# Substitution energy, change in volume per atom and distance to the site's neighbours of point defects in crystals that contain lead

This table holds the calculated substitution energy, change in volume per atom and distance to the site's neighbours of 9 point defects in crystals that contain lead. The calculations were done in CP2K at the rev-vdW-DF2 level.

| crystal | crystal structure | defect | substitution energy (eV) | change in volume (%) | mean distance to neighbours (Å) |
|---|---|---|---|---|---|
| Pb3TeSeS | P3m1 | Bi-doped, cell of 24 atoms | 1.7 | -0.394 | 3.24 |
| La4Pb3 | I-43d | Ag-doped, cell of 28 atoms | 1.5 | -1.042 | 3.43 |
| Sn3PbTe4 | Cmmm | Sb-doped, cell of 32 atoms | 1.0 | -0.015 | 3.17 |
| PbTe | rock salt | Cd-doped, cell of 32 atoms | 0.5 | -1.183 | 3.16 |
| PbS | rock salt | Se-doped, cell of 32 atoms | 0.3 | 0.653 | 3.08 |
| Pb2Bi2Te5 | P-3m1 | In-doped, cell of 36 atoms | 0.2 | -0.865 | 2.94 |
| GePb | zinc blende | As-doped, cell of 32 atoms | -0.2 | 0.641 | 2.84 |
| Pb3SeS2 | I4/mmm | Cl-doped, cell of 30 atoms | -0.3 | 1.123 | 3.19 |
| Pt3Pb | Cu3Au type | Cd-doped, cell of 32 atoms | -1.1 | -0.982 | 2.87 |

Of all crystals here, Cd-doped Pt3Pb comes out with the lowest substitution energy, -1.1 eV. At the other end is Bi-doped Pb3TeSeS, with 1.7 eV. On the whole, a higher substitution energy tends to come with a larger distance to the site's neighbours.

Se-doped PbS and Cl-doped Pb3SeS2 go against this tendency. With a substitution energy of 0.3 eV, Se-doped PbS is above Cl-doped Pb3SeS2 (-0.3 eV), while the distance to the site's neighbours of Se-doped PbS, 3.08 Å, is smaller than that of Cl-doped Pb3SeS2, 3.19 Å. Among the entries, 4 crystals contain tellurium. Their substitution energy averages 0.8 eV, and that of the other crystals 0.0 eV. All defects here are neutral. Their energies refer to atoms exchanged with the pure elements.